# Table of volume per atom, shear modulus and transverse speed of sound for crystals of three elements

For 8 crystals of three elements, the table gives the volume per atom, shear modulus and transverse speed of sound, all calculated in the unnamed code at the r2SCAN level.

| crystal | structure | volume per atom (Å³) | shear modulus (GPa) | transverse speed of sound (km/s) |
|---|---|---|---|---|
| B6AsN5 | Cm | 7.1 | 266.45 | 8.06 |
| ZnCo2Si | P4/mmm | 10.8 | 89.93 | 3.33 |
| In5BN6 | P31m | 13.5 | 71.75 | 3.23 |
| Cu2AgRh | P3m1 | 13.6 | 54.73 | 2.31 |
| Sn3PbSe4 | Pm-3m | 27.8 | 30.30 | 2.15 |
| ZnCd3O4 | P-43m | 15.0 | 20.24 | 1.77 |
| ZnCdO2 | Cmmm | 14.5 | 20.19 | 1.84 |
| MgGa2Te4 | I-4 | 32.7 | 16.83 | 1.85 |

Crystals with a larger volume per atom tend to have a lower shear modulus. Not every pair fits. The volume per atom of Sn3PbSe4 is larger than that of ZnCdO2 (27.8 Å³ against 14.5 Å³), and still the shear modulus of Sn3PbSe4 is higher (30.30 GPa against 20.19 GPa). MgGa2Te4 comes out on top for volume per atom with 32.7 Å³, while B6AsN5 sits at the bottom with 7.1 Å³.